Listed are 15 crystals that contain aluminium with their density of states near the Fermi level and formation energy, as calculated in VASP with PBEsol.

```
crystal,DOS within 0.2 eV of the Fermi level (states/eV per atom),formation energy (eV/atom)
Zn3AlAs2P (P-6m2),0.348,-0.015
MnAl2Si (P6_3/mmc),0.435,-0.337
SrAl2H2 (P-3m1),0.057,-0.329
NaZrAl4 (Pm),0.507,0.002
YAlPb (Cmcm),0.405,-0.385
Al3CoNiCu (Amm2),0.441,-0.512
Al5Rh4Ru (P4/m),0.158,-1.040
AlAsS4 (Cmmm),0.484,-0.237
Al4Ag3 (R3m),0.307,-0.055
AlW7 (P2/m),0.493,0.026
Al4Ni (I4/m),0.400,-0.177
LaAl2 (Cmmm),0.639,-0.324
Al4Ga (C2/m),0.408,0.006
Sc2AlAuGe2 (Pmm2),0.442,-0.612
Al6CoCu2 (P-3m1),0.387,-0.223
```

The highest density of states near the Fermi level was found for LaAl2, at 0.639 states/eV per atom. The lowest density of states near the Fermi level was that of SrAl2H2, at 0.057 states/eV per atom. No clear relation between formation energy and density of states near the Fermi level was found in this table. Although SrAl2H2 and LaAl2 were close in formation energy (-0.329 eV/atom, -0.324 eV/atom), their density of states near the Fermi level was not: 0.057 states/eV per atom for SrAl2H2, 0.639 states/eV per atom for LaAl2.